# Table: maximum gap near the Fermi level and substitution energy of point defects in crystals that contain silicon

Entries: 16 point defects in crystals that contain silicon. Columns: maximum gap near the Fermi level and substitution energy, as calculated with PBE in the unnamed code.

| crystal | crystal structure | defect | max. gap near the Fermi level (eV) | substitution energy (eV) |
|---|---|---|---|---|
| SiSn | R3m | Ge-doped, cell of 30 atoms | 0.2 | −0.221 |
| SiGe | P1 | As-doped, cell of 48 atoms | 0.4 | 0.399 |
| SnSiO4 | Cmmm | Cr-doped, cell of 24 atoms | 0.9 | −0.980 |
| SiO2 | P4_2/mnm | B-doped, cell of 24 atoms | 4.9 | 4.676 |
| SiC | P6_3mc | Sb-doped, cell of 32 atoms | 2.2 | 4.836 |
| Si3Se2O4 | C2 | Ge-doped, cell of 27 atoms | 1.6 | 1.767 |
| SiGe3O8 | P2/m | In-doped, cell of 48 atoms | 1.6 | 5.152 |
| MgHfSi2O7 | C2 | Al-doped, cell of 44 atoms | 4.6 | 2.932 |
| Sc2Si2O7 | C2/m | Sn-doped, cell of 55 atoms | 2.3 | 6.526 |
| Cs3La3Si2I4 | Cc | Ca-doped, cell of 24 atoms | 0.6 | 0.315 |
| HfSiC2 | Cm | Nb-doped, −1.5% biaxial strain in the (11-20) plane, cell of 32 atoms | 0.7 | 0.531 |
| HfSiO4 | I4_1/amd | N-doped, cell of 36 atoms | 3.8 | 5.255 |
| Si3N4 | P31c | S-doped, cell of 28 atoms | 2.4 | 4.873 |
| GaCuSiO4 | Cc | Pb-doped, cell of 42 atoms | 0.8 | −0.044 |
| Si3Ge2 | C2/m | As-doped, cell of 40 atoms | 0.5 | 0.471 |
| Si3Ge3N8 | Cc | C-doped, cell of 28 atoms | 2.2 | 2.492 |

Crystals with a higher substitution energy mostly have a larger maximum gap near the Fermi level. As-doped SiGe and Cr-doped SnSiO4 run against this: As-doped SiGe has the higher substitution energy (0.399 eV against −0.980 eV), yet its maximum gap near the Fermi level is smaller, 0.4 eV against 0.9 eV. The substitution energy of In-doped SiGe3O8 is 5.152 eV, that of N-doped HfSiO4 is 5.255 eV, nearly the same. The maximum gap near the Fermi level is 1.6 eV for In-doped SiGe3O8 but 3.8 eV for N-doped HfSiO4. All defects are taken as neutral. Energies refer to exchange of atoms with the pure elements.